Crystals of space group R-3m: calculated volume per atom and density

The table below collects the calculated volume per atom and density of 11 crystals of space group R-3m, obtained with r2SCAN+rVV10 in the unnamed code. Only the mean atomic mass was not calculated, since it follows directly from the formula.

```
crystal   volume per atom (Å³)  mean atomic mass (u)  density (g/cm³)
HfNiSi4                  15.28                    58             6.33
BaNiF6                   13.18                    39             4.88
CuPdGe4                  17.26                    77             7.38
Y4Te3                    30.33                   105             5.78
LiCoIrSi                 10.97                    72            10.83
Cs2Pb2O3                 26.36                   104             6.55
SnI2                     40.69                   124             5.07
HfFe3                    13.87                    87            10.36
MgZnO2                    9.43                    30             5.36
CuPdSi4                  15.23                    47             5.13
CoPtSi4                  14.04                    61             7.22
```

In general, a higher mean atomic mass goes together with a larger volume per atom, though not in every case. Against this tendency, LiCoIrSi has a higher mean atomic mass than CuPdSi4 (72 u against 47 u) but a smaller volume per atom (10.97 Å³ against 15.23 Å³). Another counterexample involves HfFe3 and HfNiSi4. The mean atomic mass of HfFe3 is higher, at 87 u against 58 u for HfNiSi4, whereas its volume per atom, 13.87 Å³, is smaller than that of HfNiSi4, 15.28 Å³.